For 14 crystals that contain cadmium, the volume per atom and density were calculated with MACE-MPA-0 using MACE 0.3.16, and the values are given below. The mean atomic mass comes straight from the formula. It is not an output of the calculations.

```
crystal       structure  volume per atom (Å³)  mean atomic mass (u)  density (g/cm³)
CdHgS2              R3m                26.735                  94.3              5.9
TiCdSeO2         P4/mmm                15.976                  54.2              5.6
BeCd2O3            Imm2                12.820                  47.0              6.1
MgZn2CdS4            Cm                22.373                  49.5              3.7
MgCr4CdSe8        F-43m                22.742                  69.7              5.1
MnCd3Te4           Pmm2                35.817                 112.8              5.2
Cd5SeS4            Imm2                27.035                  76.9              4.7
Mg2ZnCdTe4          R3m                33.847                  92.1              4.5
CdSiN2              R3m                12.571                  42.1              5.6
Ca2CdGeO5          Pmm2                20.483                  38.4              3.1
CdTe        zinc blende                36.819                 120.0              5.4
Mn2ZnCdTe4           Pm                33.127                  99.8              5.0
Al2CdS4             I-4                23.191                  42.1              3.0
CdSn3O4          P4/mmm                16.696                  66.6              6.6
```

- In this set, CdTe has the largest volume per atom: 36.819 Å³. CdSiN2 lies at the other end, with 12.571 Å³.
- Now compare mean atomic mass and volume per atom. Crystals with a higher mean atomic mass mostly have a larger volume per atom as well. This is a tendency, not a strict rule.
- Here is a case that breaks the rule. CdSn3O4 has a mean atomic mass of 66.6 u, Al2CdS4 one of 42.1 u. So the mean atomic mass is higher for CdSn3O4. Its volume per atom is 16.696 Å³, though, and that is smaller than 23.191 Å³ for Al2CdS4.
- BeCd2O3 and Ca2CdGeO5 likewise go against the tendency. With 47.0 u, BeCd2O3 has a higher mean atomic mass than Ca2CdGeO5, which has 38.4 u. But the volume per atom of BeCd2O3 is smaller: 12.820 Å³, compared with 20.483 Å³ for Ca2CdGeO5.
- Look at the 4 crystals that contain tellurium. On average their volume per atom is 34.903 Å³. For all the others it is 20.062 Å³.